The table lists the density of states near the Fermi level and maximum atomic spin moment of 8 films that contain iron, calculated with PW91 in FLEUR. Relaxation of the structures was done separately, with PBE.

```
crystal           crystal structure                     film  DOS within 0.2 eV of the Fermi level (states/eV per atom)  max. spin moment of an atom (μB)
Fe2Co(010)                     Fmmm                   10.1 Å                                                       0.78                             2.773
Mn2Fe3Ni5(110)                    –   9 Å, Mn at the surface                                                       0.81                             3.792
Fe2Ni(001)                   I4/mmm                   16.6 Å                                                       0.89                             2.795
Fe3Si(110)                    Fm-3m                    7.9 Å                                                       0.93                             2.634
Mn2Fe4Ni3(10-10)                  –  10 Å, Mn at the surface                                                       1.10                             3.616
Fe4Ni3Ru2(10-10)                  –  10 Å, Ru at the surface                                                       1.26                             2.615
FeCo2(0001)               CdI2 type                   12.3 Å                                                       1.28                             2.512
FeCoRu(001)                       –  12 Å, Ru at the surface                                                       1.43                             2.518
```

Maximum atomic spin moment and density of states near the Fermi level tend to move in opposite directions, a larger maximum atomic spin moment mostly paired with a lower density of states near the Fermi level. Against this tendency, Mn2Fe4Ni3(10-10) has a larger maximum atomic spin moment than Fe2Co(010) (3.616 μB against 2.773 μB) and yet a higher density of states near the Fermi level (1.10 states/eV per atom against 0.78 states/eV per atom). FeCoRu(001) has the highest density of states near the Fermi level, 1.43 states/eV per atom, and Fe2Co(010) the lowest, 0.78 states/eV per atom.